Computed band gap and mean nearest-neighbour distance for a set of films that contain oxygen

Calculations with PBE in the unnamed code gave the band gap and mean nearest-neighbour distance of the 9 films that contain oxygen shown below.

```
crystal         crystal structure    film  band gap (eV)  mean nearest-neighbour distance (Å)
IrWO4(001)                 P2_1/c  10.4 Å          0.000                                 1.91
Ti2O3(0001)                  R-3c   9.3 Å          0.000                                 1.94
Na3WMo2O6(100)               C2/m   5.1 Å          0.000                                 2.06
NaFeO2(11-20)                R-3m   7.6 Å          0.000                                 1.99
MgCd3O4(010)                   Cm   7.1 Å          1.121                                 2.05
MgSnO3(11-20)                 R-3  10.7 Å          1.307                                 2.03
HfTiO4(100)                  C2/m  12.2 Å          2.245                                 1.91
Y2O3(11-20)                 P-3m1   9.2 Å          2.633                                 2.21
Al2O3(100)                   Pbcn  10.6 Å          3.944                                 1.85
```

No clear relation between band gap and mean nearest-neighbour distance is apparent in this table. The mean nearest-neighbour distance ranges from 1.85 Å for Al2O3(100) to 2.21 Å for Y2O3(11-20).